### Calculated maximum shift of a host atom and outward shift of the neighbours for point defects in crystals that contain gallium

What follows is a table of 13 point defects in crystals that contain gallium with their maximum shift of a host atom and outward shift of the neighbours. None of the values is measured. All were calculated at the PBEsol level using VASP 6.6.1.

\begin{tabular}{lrrrr}
\hline
crystal & crystal structure & defect & max. shift of a host atom (Å) & mean outward shift of neighbours (Å) \\
\hline
GaAlN2 & Cm & N vacancy (site 2 of 6), cell of 35 atoms & 0.10 & -0.05 \\
AlGaIn2Sb4 & Pm & Al vacancy, cell of 31 atoms & 0.51 & -0.40 \\
GaP & wurtzite & P vacancy, cell of 35 atoms & 0.32 & -0.18 \\
GaIn2SbP2 & P3m1 & P vacancy (site 4 of 4), cell of 35 atoms & 0.84 & -0.07 \\
Ga4As3P & R3m & P vacancy, cell of 31 atoms & 0.52 & -0.11 \\
Nb4GaS8 & F-43m & S vacancy (4-fold site), cell of 25 atoms & 0.62 & -0.62 \\
Zn2Al3GaO8 & R-3m & O vacancy (next to 3 Al and 1 Zn), cell of 27 atoms & 0.40 & -0.09 \\
AlGaInSb3 & P3m1 & Al-on-Ga antisite, cell of 24 atoms & 0.02 & 0.01 \\
GaIn2Sb3 & P3m1 & Sb-on-In antisite (site 1 of 2), cell of 24 atoms & 0.19 & 0.12 \\
GaIn6As5P2 & R3m & In vacancy (site 4 of 6), cell of 41 atoms & 0.58 & -0.29 \\
Al7GaP8 & R3m & P vacancy (site 3 of 8), cell of 47 atoms & 0.40 & -0.24 \\
ScGa2InO6 & P-3m1 & Ga vacancy, cell of 29 atoms & 0.21 & 0.12 \\
AlGa3O6 & Cm & Al-on-Ga antisite (site 3 of 3), cell of 30 atoms & 0.06 & -0.06 \\
\hline
\end{tabular}

As a rule, though not a strict one, the crystals with a larger outward shift of the neighbours are those with a smaller maximum shift of a host atom. The tendency does not always hold. For the P vacancy in GaIn2SbP2 the outward shift of the neighbours is -0.07 Å, for the Al vacancy in AlGaIn2Sb4 it is -0.40 Å. The maximum shift of a host atom of the P vacancy in GaIn2SbP2 is 0.84 Å, which is larger than the 0.51 Å of the Al vacancy in AlGaIn2Sb4.